Calculated ionisation energy, band gap and electron affinity are given for 8 sheets that contain sulfur. The calculations used r2SCAN+rVV10 and were run in VASP. The calculations were performed on structures previously relaxed with r2SCAN+D3(BJ).

```
crystal             form  ionisation energy (eV)  band gap (eV)  electron affinity (eV)
Bi2S2O      single layer                     5.1            1.1                     4.0
Nb2SeS3Br4  single layer                     5.9            1.7                     4.2
Cu2WS4          2 layers                     5.9            1.7                     4.2
GaS             3 layers                     6.0            2.3                     3.7
PtSeS           2 layers                     6.3            1.2                     5.1
Bi2S3           2 layers                     6.4            1.1                     5.3
Pt2SnS6         2 layers                     6.4            1.5                     4.9
ZrSnS4          2 layers                     6.9            0.6                     6.4
```

The band gap ranges from 0.6 eV for ZrSnS4 to 2.3 eV for GaS. There is a tendency for the electron affinity to be smaller in crystals whose band gap is larger, with some exceptions. Pt2SnS6 and Bi2S2O do not follow this tendency. Pt2SnS6 has the larger band gap (1.5 eV against 1.1 eV), but its electron affinity (4.9 eV) is larger than that of Bi2S2O (4.0 eV).